### Table of defect formation energy and maximum shift of a host atom for silicon vacancies

The following table collects the calculated defect formation energy and maximum shift of a host atom of 9 silicon vacancies. The calculations were carried out in VASP 6.6.1 at the PBE level.

```
crystal,crystal structure,defect,defect formation energy (eV),max. shift of a host atom (Å)
Si3Ge3N8,Pm,"Si vacancy (site 3 of 3), cell of 27 atoms",10.950,0.3
Si4PbC5,R3m,"Si vacancy (site 4 of 4), cell of 29 atoms",6.970,0.3
SiC,P3m1,"Si vacancy (site 5 of 5), cell of 39 atoms",6.795,0.3
V3Si,Pm-3n,"Si vacancy, cell of 31 atoms",4.897,0.0
SiS2,I-42d,"Si vacancy, cell of 29 atoms",4.156,0.9
ZrHfCu2Si4,P4mm,"Si vacancy (site 3 of 3), cell of 31 atoms",2.216,0.0
SiGe7,P3m1,"Si vacancy, cell of 31 atoms",2.182,0.5
Ti3NbSi4,Pmmm,"Si vacancy (site 1 of 2), cell of 31 atoms",1.977,0.1
Ti3IrSi4,Pm,"Si vacancy (site 4 of 4), cell of 31 atoms",1.546,0.2
```

For the Si vacancy in ZrHfCu2Si4 and the Si vacancy in SiGe7, nearly equal values of defect formation energy (2.216 eV, 2.182 eV) are accompanied by clearly different values of maximum shift of a host atom (0.0 Å, 0.5 Å). For the crystals in the table, the maximum shift of a host atom does not follow the defect formation energy in any evident way.